This update covers 10 crystals of the ReO3 type, with the maximum zone-centre phonon frequency without LO shift and lattice parameter a of each calculated with r2SCAN in the unnamed plane-wave code.

| crystal | max. phonon at Γ, no LO shift (cm⁻¹) | a (Å) |
|---|---|---|
| OsO3 | 750.9 | 3.73 |
| ReO3 | 709.3 | 3.75 |
| Li3N | 679.1 | 3.86 |
| Cu3N | 667.9 | 3.79 |
| WO3 | 576.5 | 3.80 |
| MoO3 | 527.0 | 3.79 |
| Au3N | 440.4 | 4.28 |
| Cu3P | 439.5 | 4.34 |
| Na3N | 386.9 | 4.71 |
| Cu3As | 337.4 | 4.53 |

As a rough rule here, the higher the maximum zone-centre phonon frequency without LO shift, the smaller the lattice parameter a. A case that breaks the pattern is Li3N next to MoO3. Its maximum zone-centre phonon frequency without LO shift is higher, 679.1 cm⁻¹ compared with 527.0 cm⁻¹, and still its lattice parameter a is larger, 3.86 Å compared with 3.79 Å. For the 4 crystals that contain oxygen, the maximum zone-centre phonon frequency without LO shift comes to 640.9 cm⁻¹ on average, against 491.9 cm⁻¹ for the remaining ones.